Mean nearest-neighbour distance and effective electron mass across crystals of space group Fm-3m

Below are mean nearest-neighbour distance and effective electron mass of 19 crystals of space group Fm-3m. None of the values is measured. They were computed in VASP with PBEsol.

\begin{tabular}{lrr}
\hline
crystal & mean nearest-neighbour distance (Å) & electron mass (mₑ) \\
\hline
La2ScAlO6 & 2.061 & 0.6 \\
K2PdF6 & 2.138 & 2.0 \\
Ba2ZnTeO6 & 2.154 & 0.2 \\
Sr2AlSbO6 & 2.085 & 0.3 \\
Ba2RuH6 & 1.965 & 1.1 \\
SrHf2PbO6 & 2.221 & 0.4 \\
RbPb2IO6 & 2.172 & 0.4 \\
KInAg2F6 & 2.309 & 0.5 \\
Cs2InAgCl6 & 2.773 & 0.3 \\
Na3YBr6 & 2.976 & 0.4 \\
Cs3YBr6 & 3.124 & 0.4 \\
Cs2ReCl6 & 2.635 & 1.7 \\
Li3YBr6 & 2.847 & 0.4 \\
Na6BrClO2 & 2.445 & 0.3 \\
Mg2ZrHfO6 & 2.190 & 0.2 \\
K3InF6 & 2.341 & 0.6 \\
RbLiTa2O6 & 2.156 & 0.4 \\
Mg2NbAlO6 & 2.016 & 0.3 \\
K2LuCuI6 & 3.059 & 0.2 \\
\hline
\end{tabular}

At the top of the mean nearest-neighbour distance range is Cs3YBr6, with 3.124 Å. At the bottom is Ba2RuH6, with 1.965 Å. In this set, the effective electron mass does not follow the mean nearest-neighbour distance in any clear way. K2PdF6 and Ba2ZnTeO6 have nearly the same mean nearest-neighbour distance: 2.138 Å and 2.154 Å. Their effective electron masses differ clearly: 2.0 mₑ and 0.2 mₑ.

Whether each crystal can be made is not shown here. Some are purely hypothetical.